Results for point defects in crystals that contain germanium: maximum shift of a host atom, outward shift of the neighbours and defect formation energy

The table below lists 13 point defects in crystals that contain germanium with their maximum shift of a host atom, outward shift of the neighbours and defect formation energy. All values were calculated with PBEsol in GPAW 26.7.0.

| crystal | crystal structure | defect | max. shift of a host atom (Å) | mean outward shift of neighbours (Å) | defect formation energy (eV) |
|---|---|---|---|---|---|
| ZrSi2Ge3N8 | R-3m | Si vacancy, cell of 27 atoms | 0.27 | 0.22 | 9.95 |
| Si3Ge | Imm2 | Si vacancy (next to 1 Ge and 3 Si), +1% biaxial strain in the (010) plane, cell of 31 atoms | 0.86 | 0.21 | 2.35 |
| CrGeTe3 | – | Cr vacancy, sheet, cell of 29 atoms | 0.15 | 0.14 | 1.93 |
| Si3Ge5 | P3m1 | Ge-on-Si antisite (site 2 of 3), cell of 32 atoms | 0.04 | 0.03 | 0.08 |
| Si3Ge3N8 | R3 | Ge vacancy, cell of 27 atoms | 0.14 | −0.02 | 8.46 |
| Si8Ge7C | C2 | Si-on-Ge antisite (site 2 of 4), cell of 32 atoms | 0.05 | −0.04 | −0.02 |
| Si2Ge5C5 | Pm | C-on-Si antisite (3-fold site), cell of 24 atoms | 0.33 | −0.05 | 3.49 |
| Ru4Si3Ge | R3 | Ge vacancy, cell of 31 atoms | 0.13 | −0.06 | 2.56 |
| GaGeTe | – | Te vacancy, sheet, cell of 23 atoms | 0.53 | −0.15 | 2.49 |
| SiGe | Imm2 | Si vacancy (site 3 of 5), cell of 31 atoms | 0.33 | −0.21 | 2.81 |
| SiGe2Sn | P3m1 | Ge vacancy (next to 3 Ge and 1 Sn), cell of 35 atoms | 0.73 | −0.29 | 2.09 |
| Na6GeSe | P-6m2 | Na vacancy (9-fold site), cell of 23 atoms | 0.61 | −0.37 | 0.76 |
| Si2Ge | P-3m1 | Si vacancy (next to 1 Ge and 3 Si), cell of 23 atoms | 2.11 | −0.56 | 2.19 |

The Si vacancy in ZrSi2Ge3N8 has the highest defect formation energy of all entries (9.95 eV), while the Si-on-Ge antisite in Si8Ge7C has the lowest (−0.02 eV). If you sort the crystals by outward shift of the neighbours, the defect formation energy does not rise or fall in any clear pattern.

Each defect is neutral, and its energy assumes that atoms are exchanged with the pure elements.